In this experiment 16 crystals of two elements were calculated with PET-OMat-S in UPET, and their density and volume per atom are set out below. The mean atomic mass is not a calculated result. It follows directly from the chemical formula.

\begin{tabular}{lrrr}
\hline
crystal & mean atomic mass (u) & density (g/cm³) & volume per atom (Å³) \\
\hline
CO2 (Fd-3m) & 14.7 & 2.3 & 10.61 \\
Co2Ni3 (Immm) & 58.8 & 9.1 & 10.78 \\
Co2Ni (I4/mcm) & 58.9 & 8.5 & 11.46 \\
NiCu3 (Pmm2) & 62.3 & 9.0 & 11.49 \\
CoCu2 (I4/mmm) & 62.0 & 8.9 & 11.52 \\
NiP (Pbca) & 44.8 & 5.8 & 12.75 \\
Cu3Ge (Cu3Au type) & 65.8 & 8.5 & 12.79 \\
CuS2 (Pnnm) & 42.6 & 4.3 & 16.62 \\
LuRu (CsCl type) & 138.0 & 12.4 & 18.45 \\
Zn2Ge (antifluorite) & 67.8 & 6.1 & 18.46 \\
Nb5As6 (P6\_3/mcm) & 83.1 & 7.2 & 19.06 \\
ZrPt (Cmcm) & 143.2 & 12.3 & 19.30 \\
ScGe (Cmcm) & 58.8 & 5.0 & 19.35 \\
LiCd (WC type) & 59.7 & 4.9 & 20.10 \\
Li2Sc (I4/mmm) & 19.6 & 1.6 & 20.30 \\
La4Bi3 (I-43d) & 168.9 & 8.1 & 34.55 \\
\hline
\end{tabular}

The density ranges from 1.6 g/cm³ for Li2Sc to 12.4 g/cm³ for LuRu. Sorting the table by mean atomic mass shows the density increasing for the most part. An exception is Zn2Ge: its mean atomic mass is higher than that of Co2Ni3 (67.8 u against 58.8 u), yet its density is lower (6.1 g/cm³ against 9.1 g/cm³). The lower density of Zn2Ge compared with Co2Ni3, despite its heavier atoms, is explained by the volume per atom: 18.46 Å³ for Zn2Ge against 10.78 Å³ for Co2Ni3.